### Minimum direct gap and ionisation energy: results for films with (110) faces

Here are the calculated minimum direct gap and ionisation energy of 12 films with (110) faces. Method: HSE06@PBE, run in GPAW 26.7.0. All crystal structures had been relaxed with PBE before these calculations.

| crystal | crystal structure | film | minimum direct gap (eV) | ionisation energy (eV) |
|---|---|---|---|---|
| Mg2ZnCdO4(110) | P4mm | 8.9 Å | 3.112 | 6.099 |
| Ga2InP3(110) | Cmc2_1 | 11.7 Å | 2.301 | 5.726 |
| Pb2SeS(110) | P4mm | 12.3 Å | 1.668 | 4.839 |
| GaP(110) | – | 12 Å, P at the surface | 2.492 | 5.759 |
| Al2Ga2PN3(110) | Fmm2 | 4.8 Å | 1.916 | 5.275 |
| ZnBeSe2(110) | I-42d | 3.9 Å | 4.026 | 6.797 |
| Ca3BN3(110) | P4/mmm | 10.1 Å | 1.786 | 3.563 |
| NaCl(110) | – | 8 Å, Na at the surface | 5.596 | 7.392 |
| RbNaHI(110) | P4mm | 9.2 Å | 4.249 | 5.311 |
| InP(110) | zinc blende | 8.4 Å | 1.825 | 5.628 |
| Li2BrCl(110) | P4/mmm | 5.3 Å | 6.543 | 7.882 |
| ZnBeO2(110) | I-42d | 4.6 Å | 4.480 | 7.651 |

Of all crystals here, Li2BrCl(110) has the largest minimum direct gap (6.543 eV) and Pb2SeS(110) the smallest minimum direct gap (1.668 eV). A larger minimum direct gap tends to go with a higher ionisation energy. Compare RbNaHI(110) and GaP(110). RbNaHI(110) has a larger minimum direct gap (4.249 eV, against 2.492 eV for GaP(110)), but a lower ionisation energy (5.311 eV, against 5.759 eV). The mean minimum direct gap is 2.134 eV for the 4 crystals that contain phosphorus and 3.933 eV for the rest.